The table lists the density of states near the Fermi level, formation energy and volume per atom of 10 crystals of space group Immm that contain carbon, calculated with PBEsol in VASP 6.6.1.

| crystal | DOS within 0.2 eV of the Fermi level (states/eV per atom) | formation energy (eV/atom) | volume per atom (Å³) |
|---|---|---|---|
| Ti2VCN2 | 0.45 | -1.417 | 9.2 |
| Ti3CN2 | 0.35 | -1.641 | 9.5 |
| HfTi2CN2 | 0.33 | -1.629 | 10.3 |
| Hf2Nb3CN4 | 0.39 | -1.380 | 11.0 |
| TaNb2C3 | 0.33 | -0.655 | 11.0 |
| Zr2Nb3CN4 | 0.41 | -1.344 | 11.1 |
| HfTa2C3 | 0.28 | -0.822 | 11.3 |
| Ga3RuC4 | 0.18 | 0.761 | 11.3 |
| Hf3CN2 | 0.25 | -1.720 | 11.6 |
| Zr3CN2 | 0.29 | -1.666 | 12.1 |

Zr3CN2 shows the largest volume per atom, 12.1 Å³, while Ti2VCN2 shows the smallest volume per atom, 9.2 Å³. In most cases, a larger volume per atom goes with a lower density of states near the Fermi level.

The tendency does not hold for Zr2Nb3CN4 and HfTi2CN2. Although Zr2Nb3CN4 has the larger volume per atom, 11.1 Å³ compared with 10.3 Å³, its density of states near the Fermi level of 0.41 states/eV per atom is higher than the 0.33 states/eV per atom of HfTi2CN2. Zr3CN2 and Ga3RuC4 form a further exception: Zr3CN2 has the larger volume per atom (12.1 Å³ against 11.3 Å³), yet its density of states near the Fermi level is higher than that of Ga3RuC4 (0.29 states/eV per atom against 0.18 states/eV per atom). The mean volume per atom is 9.7 Å³ among the 3 crystals that contain titanium and 11.3 Å³ among the others. Moving down the group in the series Ti3CN2 9.5 Å³, Zr3CN2 12.1 Å³, Hf3CN2 11.6 Å³, the volume per atom changes direction along the way.